## Calculated maximum shift of a host atom and outward shift of the neighbours of point defects in crystals that contain selenium

Here we look at 14 point defects in crystals that contain selenium. For each one, PBE calculations in the unnamed plane-wave code gave the maximum shift of a host atom and outward shift of the neighbours shown in the table.

```
crystal,crystal structure,defect,max. shift of a host atom (Å),mean outward shift of neighbours (Å)
Li3PSe2S2,P-42_1m,"S vacancy, cell of 31 atoms",0.71,-0.453
In2SeS,–,"In-on-Se antisite, sheet, cell of 36 atoms",0.37,-0.253
ZnCd3Se2S2,Cm,"Cd vacancy (next to 2 S and 2 Se), cell of 31 atoms",0.20,-0.085
Cu3Se2,P-42_1m,"Cu vacancy (7-fold site), cell of 29 atoms",0.09,-0.057
EuY2Se4,I-42d,"Se vacancy, cell of 27 atoms",0.23,-0.019
As2Se3,–,"Se vacancy (site 2 of 3), sheet, cell of 29 atoms",0.12,-0.010
Hg3AsSe3SI,P6_3mc,"Se-on-Hg antisite, cell of 36 atoms",1.02,-0.004
Cd2Hg2SeS3,R3m,"Se-on-S antisite (site 2 of 3), cell of 32 atoms",0.08,0.077
Cr2SiGeSe6,–,"Ge-on-Cr antisite, sheet, cell of 30 atoms",0.14,0.131
Zr2TiSe6,–,"Ti vacancy, sheet, cell of 35 atoms",0.18,0.145
MgZn2Cd3Se2S4,P3m1,"Zn vacancy (next to 4 S), cell of 35 atoms",0.35,0.216
TaMoSe4,–,"Se vacancy (next to 2 Mo and 1 Ta), sheet, cell of 35 atoms",0.57,0.240
Cu6SeS5,P3m1,"S vacancy (site 1 of 5), cell of 35 atoms",0.60,0.395
ZrSeS,–,"S vacancy (site 2 of 3), sheet, cell of 23 atoms",0.41,0.400
```

The outward shift of the neighbours ranges from -0.453 Å for the S vacancy in Li3PSe2S2 up to 0.400 Å for the S vacancy in ZrSeS. Sorting by outward shift of the neighbours does not sort the crystals by maximum shift of a host atom in any clear way, so the two seem unrelated in this table.